# Densities of states near the Fermi level across crystals of three elements

Below you'll find 11 crystals of three elements with their densities of states near the Fermi level. These are calculated values. The method was PBEsol, run in SIESTA 5.4.2. The mean atomic mass was not calculated. It is read off from the formula of each crystal.

| crystal | structure | DOS within 0.2 eV of the Fermi level (states/eV per atom) | mean atomic mass (u) |
|---|---|---|---|
| Ta2AlC | P6_3/mmc | 0.333 | 100 |
| WMoSi4 | C2/m | 0.083 | 65 |
| InBiH6 | Fm-3m | 0.112 | 41 |
| MgAlAg2 | Heusler | 0.208 | 67 |
| LiVS2 | P-3m1 | 0.445 | 31 |
| In2NiAu | P3m1 | 0.505 | 121 |
| LiTiSe2 | P-3m1 | 0.583 | 53 |
| Cd2TeS | Pmmn | 0.190 | 96 |
| Si3Ge2C | Imm2 | 0.087 | 40 |
| Al3NiAg2 | P4/mmm | 0.238 | 59 |
| ScAlCu2 | Heusler | 0.388 | 50 |

Knowing the mean atomic mass of a crystal here tells you little about its density of states near the Fermi level. The density of states near the Fermi level of LiTiSe2 is the highest here, 0.583 states/eV per atom. The density of states near the Fermi level of WMoSi4 is the lowest, 0.083 states/eV per atom.